**Calculated minimum direct gap and electron affinity of sheets that contain sulfur**

For 7 sheets that contain sulfur we collect here the minimum direct gap and electron affinity, obtained from calculations with rev-vdW-DF2 in VASP. The geometries used here come from an earlier relaxation with PBE+D3(BJ).

```
crystal,form,minimum direct gap (eV),electron affinity (eV)
GaS,2 layers,2.090,4.11
Bi2S3,2 layers,0.700,5.52
W2SeS3,single layer,1.817,3.91
Hf3TiS8,single layer,0.579,5.77
SnS2,single layer,1.777,5.41
ZrS2,"parallel, S over S",1.628,5.57
Mo2SeS3,single layer,1.703,4.22
```

The minimum direct gap spans a range from 0.579 eV for Hf3TiS8 to 2.090 eV for GaS. On the whole, the electron affinity is smaller in crystals whose minimum direct gap is larger, although not in every case. The tendency breaks down for GaS and W2SeS3: GaS has the larger minimum direct gap of the two (2.090 eV against 1.817 eV), yet its electron affinity (4.11 eV) is larger than that of W2SeS3 (3.91 eV).